Calculated density and mean nearest-neighbour distance of crystals that contain cobalt

For 11 crystals that contain cobalt, the table gives the density and mean nearest-neighbour distance. These are calculated values, obtained with LDA in SIESTA. The mean atomic mass column is read off the formula of each crystal and was not calculated.

```json
[
  {"crystal": "CoPtW2", "structure": "Pmm2", "density (g/cm³)": 18.789, "mean atomic mass (u)": 155.4, "mean nearest-neighbour distance (Å)": 2.654},
  {"crystal": "TiCoSb", "structure": "half-Heusler", "density (g/cm³)": 7.850, "mean atomic mass (u)": 76.2, "mean nearest-neighbour distance (Å)": 2.504},
  {"crystal": "Co3PtSi4", "structure": "R3", "density (g/cm³)": 8.919, "mean atomic mass (u)": 60.5, "mean nearest-neighbour distance (Å)": 2.328},
  {"crystal": "Fe4Co", "structure": "I4/mmm", "density (g/cm³)": 8.867, "mean atomic mass (u)": 56.5, "mean nearest-neighbour distance (Å)": 2.393},
  {"crystal": "Al6CoCu4Ir", "structure": "P2/m", "density (g/cm³)": 7.019, "mean atomic mass (u)": 55.6, "mean nearest-neighbour distance (Å)": 2.450},
  {"crystal": "ZrCoSi2", "structure": "Pmn2_1", "density (g/cm³)": 6.286, "mean atomic mass (u)": 51.6, "mean nearest-neighbour distance (Å)": 2.402},
  {"crystal": "Co2P", "structure": "antifluorite", "density (g/cm³)": 7.629, "mean atomic mass (u)": 49.6, "mean nearest-neighbour distance (Å)": 2.191},
  {"crystal": "LiCo2Ge", "structure": "Heusler", "density (g/cm³)": 7.938, "mean atomic mass (u)": 49.4, "mean nearest-neighbour distance (Å)": 2.376},
  {"crystal": "Al3CoNiCu", "structure": "Cmcm", "density (g/cm³)": 6.157, "mean atomic mass (u)": 43.7, "mean nearest-neighbour distance (Å)": 2.406},
  {"crystal": "CoO", "structure": "R-3m", "density (g/cm³)": 7.390, "mean atomic mass (u)": 37.5, "mean nearest-neighbour distance (Å)": 2.050},
  {"crystal": "CoF2", "structure": "rutile", "density (g/cm³)": 4.989, "mean atomic mass (u)": 32.3, "mean nearest-neighbour distance (Å)": 1.955}
]
```

The mean nearest-neighbour distance is largest for CoPtW2, at 2.654 Å, and smallest for CoF2, at 1.955 Å. Crystals with a higher mean atomic mass mostly have a larger mean nearest-neighbour distance as well. Co3PtSi4 and Al3CoNiCu go against the tendency. Although the mean atomic mass of Co3PtSi4 is higher (60.5 u versus 43.7 u), its mean nearest-neighbour distance is smaller than that of Al3CoNiCu (2.328 Å versus 2.406 Å).